Crystals that contain cadmium compared by densities of states near the Fermi level

For 10 crystals that contain cadmium we calculated the densities of states near the Fermi level with MS2, using GPAW. The results are collected in the table below. Keep in mind that the geometries come from an earlier relaxation with r2SCAN. The mean atomic mass follows from the formula, so it does not depend on the method used.

```
crystal    structure  mean atomic mass (u)  DOS within 0.2 eV of the Fermi level (states/eV per atom)
CdPt          P4/mmm                   154                                                        0.3
YCdAu2       Heusler                   149                                                        0.5
Cd7Pb         P4/mmm                   124                                                        0.4
CdTe       rock salt                   120                                                        0.4
Cd7Sn         P4/mmm                   113                                                        0.4
CdPd          P4/mmm                   109                                                        0.3
CdSnS2        P4/mmm                    74                                                        0.2
HfIn2CdO6      P-6m2                    62                                                        0.1
ZnCdO2         P-6m2                    52                                                        0.0
In2CdGeO6      P-6m2                    51                                                        0.1
```

In most rows, a higher mean atomic mass is paired with a higher density of states near the Fermi level. Treat this as a tendency, not a rule. A counterexample: CdPt (mean atomic mass 154 u, density of states near the Fermi level 0.3 states/eV per atom) and CdTe (mean atomic mass 120 u, density of states near the Fermi level 0.4 states/eV per atom). The mean atomic mass of CdPt is higher, yet its density of states near the Fermi level is lower.

The density of states near the Fermi level spans a range from 0.0 states/eV per atom for ZnCdO2 up to 0.5 states/eV per atom for YCdAu2. For the 3 crystals that contain oxygen, the mean density of states near the Fermi level comes to 0.1 states/eV per atom. For all others it comes to 0.4 states/eV per atom.